The maximum shift of a host atom and outward shift of the neighbours of point defects in crystals that contain indium

We computed the maximum shift of a host atom and outward shift of the neighbours of 10 point defects in crystals that contain indium at the MACE-MPA-0 level in MACE, and the table gathers the values.

```
crystal	crystal structure	defect	max. shift of a host atom (Å)	mean outward shift of neighbours (Å)
In4Sb3As	R3m	Sb vacancy (site 3 of 3), cell of 31 atoms	0.979	-0.62
In3SbP2	P3m1	Sb vacancy, cell of 23 atoms	0.628	-0.52
Al3InN4	P3m1	Al-on-In antisite, cell of 32 atoms	0.252	-0.19
AlIn2SbAs2	I-4m2	Al-on-Sb antisite, −3% biaxial strain in the (001) plane, cell of 30 atoms	0.205	-0.15
InCuAu2	P4/mmm	In vacancy, +1% biaxial strain in the (001) plane, cell of 31 atoms	0.230	-0.11
AlGaIn2P4	Pmm2	Al vacancy, cell of 31 atoms	0.107	-0.09
YSc2In2N5	R3m	Y-on-Sc antisite (site 2 of 2), cell of 30 atoms	0.077	0.07
Sc3Ga2InN6	Cm	Sc vacancy (site 2 of 3), cell of 23 atoms	0.146	0.13
Al3In2Sb5	R3m	In-on-Al antisite (site 1 of 3), cell of 30 atoms	0.156	0.13
Al2GaIn3P6	P-4m2	In-on-Al antisite, cell of 24 atoms	0.149	0.14
```

The outward shift of the neighbours ranges from −0.62 Å for the Sb vacancy in In4Sb3As to 0.14 Å for the In-on-Al antisite in Al2GaIn3P6. Broadly, where the outward shift of the neighbours is larger, the maximum shift of a host atom is smaller.

Compare the In-on-Al antisite in Al2GaIn3P6 and the Y-on-Sc antisite in YSc2In2N5. The In-on-Al antisite in Al2GaIn3P6 has the larger outward shift of the neighbours, 0.14 Å against 0.07 Å, yet the maximum shift of a host atom of the In-on-Al antisite in Al2GaIn3P6, at 0.149 Å, is larger than the 0.077 Å of the Y-on-Sc antisite in YSc2In2N5. The In-on-Al antisite in Al3In2Sb5 and the Al vacancy in AlGaIn2P4 form a further exception. At 0.13 Å, the In-on-Al antisite in Al3In2Sb5 has a larger outward shift of the neighbours than the Al vacancy in AlGaIn2P4, which reaches −0.09 Å. Its maximum shift of a host atom, however, is larger than that of the Al vacancy in AlGaIn2P4, with 0.156 Å against 0.107 Å. Averaged over the 4 crystals that contain antimony, the outward shift of the neighbours is −0.29 Å. For the remaining crystals it is −0.01 Å.